### Elastic constant C12, elastic constant C11 and density of crystals of space group P3m1

The table lists the elastic constant C12, elastic constant C11 and density of 13 crystals of space group P3m1, calculated with PET-OMAD-S in UPET.

| crystal | C12 (GPa) | C11 (GPa) | density (g/cm³) |
|---|---|---|---|
| Zr2HfTaN4 | 152 | 460.1 | 11.008 |
| NbSi7C8 | 105 | 419.3 | 3.705 |
| Al2CS | 72 | 218.2 | 2.651 |
| InBSbN | 66 | 171.7 | 6.369 |
| AlGa2AsP2 | 48 | 138.5 | 3.989 |
| SrAlSiH | 41 | 137.6 | 3.247 |
| Zn3CdS4 | 53 | 105.4 | 4.417 |
| Ge11Sn | 36 | 105.3 | 5.347 |
| MgCd2S3 | 48 | 86.1 | 3.983 |
| Zn4Te3Se | 38 | 84.3 | 5.644 |
| ZnCdSe2 | 43 | 79.2 | 5.533 |
| Hg3SeS2 | 45 | 78.5 | 7.793 |
| Mg2Cd4Te3Se3 | 36 | 60.3 | 5.050 |

On the whole, the elastic constant C12 rises with the elastic constant C11. For Ge11Sn and Hg3SeS2 the order is different: Ge11Sn has the higher elastic constant C11 (105.3 GPa versus 78.5 GPa), while its elastic constant C12 (36 GPa) is lower than that of Hg3SeS2 (45 GPa). The elastic constant C11 of Zr2HfTaN4 is the highest in the table, at 460.1 GPa, and that of Mg2Cd4Te3Se3 the lowest, at 60.3 GPa.